Logged here are 13 crystals of space group P-4m2 with their band gaps, computed at the PBE level using CP2K. Before these calculations, all structures were relaxed with r2SCAN. Mean atomic masses are worked out from the formulae alone and are not part of the computed results. Not all of these crystals need exist outside calculations. Some are purely hypothetical, and these results say nothing about whether they can be made.

```
crystal         mean atomic mass (u)  band gap (eV)
YNbO4                           41.0           1.63
HfVO4                           48.9           0.00
LuNbO4                          55.3           1.37
ScNbO4                          33.6           1.83
LaNbO4                          49.3           1.34
CsRb3Pt2Cl12                    66.9           1.84
BaSr3Ca2Mo2O12                  43.2           2.12
TiWC2                           63.9           0.00
Ba3Sr3GaBiO2                    98.6           0.00
ZrHf3O8                         62.9           4.47
HfTiO4                          48.4           2.37
Cs3RbPt2Cl12                    72.2           1.93
YTaO4                           55.6           2.45
```

No obvious pattern links the mean atomic mass of these crystals to their band gap. TiWC2 and ZrHf3O8 have almost the same mean atomic mass (63.9 u and 62.9 u), yet their values of band gap differ clearly: 0.00 eV against 4.47 eV. ScNbO4 1.83 eV, YNbO4 1.63 eV, LaNbO4 1.34 eV: here one element moves down its group whilst the others stay fixed, and each step brings a fall in band gap.